Calculations with PET-OMAD-S+D3(BJ) in UPET 0.3.1 gave the density and mean nearest-neighbour distance shown here. The table contains 12 crystals that contain oxygen.

```
crystal     structure  density (g/cm³)  mean nearest-neighbour distance (Å)
SnPbO3           Imma              9.4                                2.155
Ba2CaMoO6        I4/m              5.9                                2.115
MgSnO3           P4mm              4.7                                1.999
Mg3ZnO4        P4/mmm              4.5                                2.088
LiAlO2           R-3m              3.5                                1.945
ZrSnPb2O6        I4mm              8.7                                2.131
Mg2Sn3O8         C2/m              5.6                                2.032
Mg5Zn3O8          R3m              5.0                                2.094
Mg3ZnO4          C2/m              4.5                                2.089
NaLaScNbO6       C2/m              5.3                                2.079
MgZn2O3          P3m1              4.8                                1.959
ZrMoTeO8         P3m1              4.0                                1.827
```

The largest value of the mean nearest-neighbour distance is 2.155 Å, for SnPbO3. The smallest is 1.827 Å, for ZrMoTeO8. In most cases, the crystal with the higher density also has the larger mean nearest-neighbour distance. Some pairs break this pattern. Mg2Sn3O8 and Mg3ZnO4 (C2/m) go against this tendency. Mg2Sn3O8 has the higher density of the two (5.6 g/cm³ against 4.5 g/cm³). Yet its mean nearest-neighbour distance is smaller (2.032 Å against 2.089 Å).